## Results for crystals that contain selenium: mean nearest-neighbour distance and density

For 19 crystals that contain selenium, the mean nearest-neighbour distance and density were calculated with rev-vdW-DF2 using Quantum ESPRESSO 7.5, and the table gives the results. Of the quantities shown, the mean atomic mass is the one set by the formula alone.

```json
[
  {"crystal": "GeSb2Se4", "structure": "R3m", "mean atomic mass (u)": 90.29, "mean nearest-neighbour distance (Å)": 2.7920, "density (g/cm³)": 5.755},
  {"crystal": "WSe2", "structure": "Pa-3", "mean atomic mass (u)": 113.93, "mean nearest-neighbour distance (Å)": 2.5505, "density (g/cm³)": 9.488},
  {"crystal": "Cu2WSe2S2", "structure": "P2", "mean atomic mass (u)": 76.14, "mean nearest-neighbour distance (Å)": 2.3014, "density (g/cm³)": 5.564},
  {"crystal": "ZrSn2Se3S3", "structure": "P3m1", "mean atomic mass (u)": 73.53, "mean nearest-neighbour distance (Å)": 2.6441, "density (g/cm³)": 4.993},
  {"crystal": "TaSe2", "structure": "CdI2 type", "mean atomic mass (u)": 112.96, "mean nearest-neighbour distance (Å)": 2.6033, "density (g/cm³)": 8.560},
  {"crystal": "Ge4TeSe3", "structure": "Pm", "mean atomic mass (u)": 81.88, "mean nearest-neighbour distance (Å)": 2.6021, "density (g/cm³)": 5.504},
  {"crystal": "SeBr", "structure": "Aea2", "mean atomic mass (u)": 79.44, "mean nearest-neighbour distance (Å)": 2.3897, "density (g/cm³)": 4.518},
  {"crystal": "CrCu2Se4", "structure": "P-42m", "mean atomic mass (u)": 70.71, "mean nearest-neighbour distance (Å)": 2.3059, "density (g/cm³)": 5.279},
  {"crystal": "Sb4SeS", "structure": "P-3m1", "mean atomic mass (u)": 99.68, "mean nearest-neighbour distance (Å)": 2.8650, "density (g/cm³)": 6.003},
  {"crystal": "NbMoSe3S", "structure": "P3m1", "mean atomic mass (u)": 76.30, "mean nearest-neighbour distance (Å)": 2.5318, "density (g/cm³)": 6.161},
  {"crystal": "ZnSnSe2", "structure": "R3m", "mean atomic mass (u)": 85.51, "mean nearest-neighbour distance (Å)": 2.5617, "density (g/cm³)": 5.135},
  {"crystal": "Ta2Mo2Se7S", "structure": "P3m1", "mean atomic mass (u)": 94.89, "mean nearest-neighbour distance (Å)": 2.5488, "density (g/cm³)": 7.500},
  {"crystal": "Pb2Bi2Se5", "structure": "P-3m1", "mean atomic mass (u)": 136.36, "mean nearest-neighbour distance (Å)": 2.9798, "density (g/cm³)": 7.787},
  {"crystal": "TiMoSe4", "structure": "P-6m2", "mean atomic mass (u)": 76.62, "mean nearest-neighbour distance (Å)": 2.5463, "density (g/cm³)": 5.976},
  {"crystal": "Mo2Te3Se", "structure": "P2_1/m", "mean atomic mass (u)": 108.95, "mean nearest-neighbour distance (Å)": 2.6362, "density (g/cm³)": 7.389},
  {"crystal": "Ge4TeSe2S", "structure": "Pm", "mean atomic mass (u)": 76.02, "mean nearest-neighbour distance (Å)": 2.5584, "density (g/cm³)": 5.236},
  {"crystal": "SnBiSbSe4", "structure": "R3m", "mean atomic mass (u)": 109.33, "mean nearest-neighbour distance (Å)": 2.8588, "density (g/cm³)": 6.769},
  {"crystal": "W3Se4O5", "structure": "Amm2", "mean atomic mass (u)": 78.95, "mean nearest-neighbour distance (Å)": 2.0287, "density (g/cm³)": 5.864},
  {"crystal": "ZrSe2", "structure": "R-3m", "mean atomic mass (u)": 83.06, "mean nearest-neighbour distance (Å)": 2.6955, "density (g/cm³)": 5.285}
]
```

Where the density is higher, the mean atomic mass is usually higher too. Compare NbMoSe3S with ZnSnSe2: the density is 6.161 g/cm³ against 5.135 g/cm³, while the mean atomic mass is 76.30 u against 85.51 u, so NbMoSe3S has the lower mean atomic mass despite the higher density. ZnSnSe2 is less dense than NbMoSe3S although its atoms are heavier. The reason is volume: each atom of ZnSnSe2 occupies 27.7 Å³, against 20.6 Å³ for NbMoSe3S. Since density is mean atomic mass over volume per atom, the extra volume outweighs the extra mass. Another case runs against the trend. Cu2WSe2S2 has a higher density than SeBr, 5.564 g/cm³ against 4.518 g/cm³, but its mean atomic mass of 76.14 u is lower than the 79.44 u of SeBr. Volume per atom explains why SeBr is less dense than Cu2WSe2S2. It is 29.2 Å³ for SeBr and 22.7 Å³ for Cu2WSe2S2. With density defined as mean atomic mass over volume per atom, this outweighs the heavier atoms of SeBr. Of all entries, WSe2 reaches the highest density (9.488 g/cm³) and SeBr the lowest (4.518 g/cm³).